### Data set: formation energy, density and mean nearest-neighbour distance of crystals of space group P4/mmm

VASP 6.6.1 was used with PBEsol to calculate the formation energy, density and mean nearest-neighbour distance of the 7 crystals of space group P4/mmm tabulated below. The column giving mean atomic mass is obtained from each formula and is not an outcome of the calculations.

<table>
<tr><th>crystal</th><th>mean atomic mass (u)</th><th>formation energy (eV/atom)</th><th>density (g/cm³)</th><th>mean nearest-neighbour distance (Å)</th></tr>
<tr><td>Ta2CoCu</td><td>121.1</td><td>0.01</td><td>14.3</td><td>2.69</td></tr>
<tr><td>Fe5Co2PdPt2</td><td>89.4</td><td>−0.08</td><td>12.0</td><td>2.53</td></tr>
<tr><td>TiCu9Pt2</td><td>84.2</td><td>−0.08</td><td>11.2</td><td>2.59</td></tr>
<tr><td>Lu6ZnSnC2</td><td>125.8</td><td>−0.57</td><td>10.1</td><td>2.53</td></tr>
<tr><td>Sr2ScNbO6</td><td>40.9</td><td>−3.19</td><td>5.2</td><td>2.13</td></tr>
<tr><td>BaZr2PbS6</td><td>71.9</td><td>−1.38</td><td>4.9</td><td>2.68</td></tr>
<tr><td>YSc2TiO6</td><td>32.3</td><td>−2.62</td><td>4.3</td><td>2.14</td></tr>
</table>

As a rule, though not without exception, a higher formation energy is accompanied by a higher density in this set. The trend does not hold for BaZr2PbS6 and Sr2ScNbO6. Although BaZr2PbS6 has the higher formation energy of the two (−1.38 eV/atom versus −3.19 eV/atom), its density of 4.9 g/cm³ is lower than that of Sr2ScNbO6 (5.2 g/cm³). Across the set, formation energy ranges from −3.19 eV/atom for Sr2ScNbO6 to 0.01 eV/atom for Ta2CoCu.